### Computed formation energy, mean nearest-neighbour distance and band gap of crystals of space group Cmcm that contain silver

The table lists the formation energy, mean nearest-neighbour distance and band gap of 13 crystals of space group Cmcm that contain silver, calculated at the r2SCAN level with VASP. The mean atomic mass is fixed by the chemical formula and therefore does not depend on the calculations.

```json
[
  {"crystal": "Ag2SiO3", "formation energy (eV/atom)": -1.571, "mean nearest-neighbour distance (Å)": 1.8088, "band gap (eV)": 1.300, "mean atomic mass (u)": 48.64},
  {"crystal": "CsAg2Cl3", "formation energy (eV/atom)": -1.155, "mean nearest-neighbour distance (Å)": 2.7343, "band gap (eV)": 2.808, "mean atomic mass (u)": 75.83},
  {"crystal": "CsAg2Br3", "formation energy (eV/atom)": -1.082, "mean nearest-neighbour distance (Å)": 2.8684, "band gap (eV)": 2.609, "mean atomic mass (u)": 98.06},
  {"crystal": "CsAg2I2Br", "formation energy (eV/atom)": -0.985, "mean nearest-neighbour distance (Å)": 2.9870, "band gap (eV)": 2.744, "mean atomic mass (u)": 113.73},
  {"crystal": "AgCl", "formation energy (eV/atom)": -0.593, "mean nearest-neighbour distance (Å)": 2.7317, "band gap (eV)": 0.962, "mean atomic mass (u)": 71.66},
  {"crystal": "Cu2AgBr3", "formation energy (eV/atom)": -0.393, "mean nearest-neighbour distance (Å)": 2.5537, "band gap (eV)": 1.073, "mean atomic mass (u)": 79.11},
  {"crystal": "Li2AgBi", "formation energy (eV/atom)": -0.366, "mean nearest-neighbour distance (Å)": 2.8375, "band gap (eV)": 0.378, "mean atomic mass (u)": 82.68},
  {"crystal": "YAg", "formation energy (eV/atom)": -0.324, "mean nearest-neighbour distance (Å)": 3.0208, "band gap (eV)": 0.000, "mean atomic mass (u)": 98.39},
  {"crystal": "MgAg", "formation energy (eV/atom)": -0.156, "mean nearest-neighbour distance (Å)": 2.8234, "band gap (eV)": 0.000, "mean atomic mass (u)": 66.09},
  {"crystal": "Ag2S", "formation energy (eV/atom)": -0.132, "mean nearest-neighbour distance (Å)": 2.4430, "band gap (eV)": 1.549, "mean atomic mass (u)": 82.60},
  {"crystal": "Cu3Ag3Pt", "formation energy (eV/atom)": -0.030, "mean nearest-neighbour distance (Å)": 2.6337, "band gap (eV)": 0.000, "mean atomic mass (u)": 101.33},
  {"crystal": "MgZn3Ag2", "formation energy (eV/atom)": -0.010, "mean nearest-neighbour distance (Å)": 2.6280, "band gap (eV)": 0.000, "mean atomic mass (u)": 72.70},
  {"crystal": "MgZnAg", "formation energy (eV/atom)": 0.012, "mean nearest-neighbour distance (Å)": 2.6170, "band gap (eV)": 0.000, "mean atomic mass (u)": 65.85}
]
```

The mean band gap is 2.720 eV for the 3 crystals that contain caesium and 0.526 eV for all others. In general, the formation energy is lower where the band gap is larger, although the relation is not strict. This tendency is not without exceptions. Although CsAg2I2Br has the larger band gap (2.744 eV against 1.300 eV for Ag2SiO3), its formation energy of -0.985 eV/atom is higher than that of Ag2SiO3, -1.571 eV/atom.